**Minimum direct gaps for a set of crystals of space group Cm**

Calculations with rSCAN in VASP provide the minimum direct gaps of the 7 crystals of space group Cm shown in the table below. These calculations start from structures that had already been relaxed with PBEsol. It should be kept in mind that the mean atomic mass is determined by the formula, not by the calculations.

| crystal | minimum direct gap (eV) | mean atomic mass (u) |
|---|---|---|
| TaNbO5 | 3.30 | 50.6 |
| Al3Ga3InN7 | 2.26 | 35.9 |
| Al3Ga3InP7 | 1.94 | 44.4 |
| Al3Ga3InAs7 | 1.31 | 66.4 |
| Al3Ga3InSb7 | 0.91 | 89.8 |
| Ge5Te3S2 | 0.56 | 81.0 |
| Al2Ga5InSb8 | 0.26 | 93.2 |

Within this set, the largest minimum direct gap belongs to TaNbO5 (3.30 eV), while the smallest minimum direct gap is found for Al2Ga5InSb8 (0.26 eV). The mean atomic mass and the minimum direct gap move in opposite directions in most cases, though not in every pair of crystals. One departure concerns TaNbO5 and Al3Ga3InN7. With a mean atomic mass of 50.6 u, TaNbO5 exceeds Al3Ga3InN7 (35.9 u), while its minimum direct gap, at 3.30 eV, is larger than that of Al3Ga3InN7, at 2.26 eV. In the series Al3Ga3InN7 2.26 eV, Al3Ga3InP7 1.94 eV, Al3Ga3InAs7 1.31 eV, Al3Ga3InSb7 0.91 eV, a single element is replaced by the next one down its group, and the minimum direct gap falls at each step. Whether all of these crystals can actually be made is not something calculations of this kind reveal, and several exist only on paper.